The table collects PET-MAD-S 1.6 results from UPET for the volume per atom and Poisson's ratio of 12 crystals that contain selenium.

| crystal | structure | volume per atom (Å³) | Poisson's ratio |
|---|---|---|---|
| Cd5HgTe4Se2 | P3m1 | 33.15 | 0.378 |
| Pd2Sb2TeSe | P2_1 | 23.00 | 0.327 |
| Mg3Te2Se | C2/m | 24.32 | 0.226 |
| Hg4SeS3 | Pmm2 | 27.01 | 0.388 |
| Mg3CdTe3Se | Pmm2 | 32.24 | 0.341 |
| GaIn2Cu3Se3S3 | P31m | 22.14 | 0.350 |
| SnPbSe2 | P4/mmm | 28.55 | 0.289 |
| Al2Se3 | R-3c | 20.57 | 0.284 |
| SnPb5Se3S3 | Cm | 27.82 | 0.293 |
| ZnGa4CdSe8 | C2 | 25.19 | 0.251 |
| Hg4SeS3 | P3m1 | 27.03 | 0.384 |
| Sb4Te4SeS | Pm | 32.28 | 0.247 |

We find no clear connection between the Poisson's ratio and the volume per atom of these crystals. Close agreement in Poisson's ratio, 0.251 for ZnGa4CdSe8 and 0.247 for Sb4Te4SeS, comes with a clear difference in volume per atom, 25.19 Å³ and 32.28 Å³.